Densities of states near the Fermi level for a set of crystals of space group Cm

Calculations with PBE in GPAW were carried out for 18 crystals of space group Cm. The table gives the resulting densities of states near the Fermi level. Structural relaxation was carried out separately, with PBEsol, before the present calculations. Unlike the other columns, the mean atomic mass is not obtained from the calculations but from the composition.

| crystal | DOS within 0.2 eV of the Fermi level (states/eV per atom) | mean atomic mass (u) |
|---|---|---|
| MnCo2NiB2 | 1.00 | 42.19 |
| Fe3CoNi3 | 0.97 | 57.51 |
| ZrNb3C2 | 0.69 | 65.66 |
| CoNiPbS4 | 0.54 | 64.72 |
| CoNiGeS4 | 0.46 | 45.50 |
| CoNiSiS4 | 0.45 | 39.14 |
| Al5CoAg | 0.44 | 43.10 |
| Si3Sn | 0.43 | 50.74 |
| Al5CoPt | 0.40 | 55.56 |
| Al3AgSn | 0.40 | 61.51 |
| FeNi3B4 | 0.38 | 34.40 |
| CoNiSnS4 | 0.37 | 52.08 |
| VW2Si3Ge3 | 0.33 | 80.09 |
| Ga3Sn | 0.27 | 81.97 |
| Al3NiCu3 | 0.24 | 47.18 |
| Al3NiAg3 | 0.24 | 66.18 |
| SiGe2C3 | 0.22 | 34.90 |
| HfSi3Ge2C2 | 0.13 | 54.00 |

Comparing the density of states near the Fermi level with the mean atomic mass across the table reveals no clear pattern.